### Summary of density and lattice parameter a for crystals with the spinel structure that contain oxygen

This memo covers 15 crystals with the spinel structure that contain oxygen. Their density and lattice parameter a were calculated with UPET 0.3.1 using PET-OMAD-S, and the results are tabulated below. The mean atomic mass is not a calculated result: it follows directly from the chemical formula.

```
crystal  density (g/cm³)  a (Å)  mean atomic mass (u)
Au2MoO4              9.1   9.33                 79.13
MgIr2O4              9.8   8.64                 67.53
ZnIn2O4              6.7   8.93                 51.29
Rb2MoO4              4.1  10.27                 47.27
Na2WO4               5.1   9.13                 41.97
FeNi2O4              6.2   7.99                 33.89
Mg2SnO4              4.9   8.58                 33.05
MgGa2O4              5.2   8.37                 32.54
Sc2ZnO4              4.4   8.70                 31.33
Na2MoO4              3.6   9.11                 29.42
Mg2GeO4              4.4   8.27                 26.46
Li2MoO4              3.9   8.39                 24.83
Mg2TiO4              3.6   8.38                 22.92
MgAl2O4              3.5   8.11                 20.32
Mg2SiO4              3.5   8.09                 20.10
```

The series Mg2SiO4 3.5 g/cm³, Mg2GeO4 4.4 g/cm³, Mg2SnO4 4.9 g/cm³ moves one element down its group, and the density rises throughout. Crystals whose mean atomic mass is higher mostly show a higher density as well. Compare Rb2MoO4 with MgGa2O4: mean atomic mass 47.27 u against 32.54 u, density 4.1 g/cm³ against 5.2 g/cm³. Here the higher mean atomic mass comes with a lower density, contrary to the tendency. Although the atoms of Rb2MoO4 are heavier than those of MgGa2O4, Rb2MoO4 is less dense. The reason is its larger volume per atom, 19.3 Å³ compared with 10.5 Å³.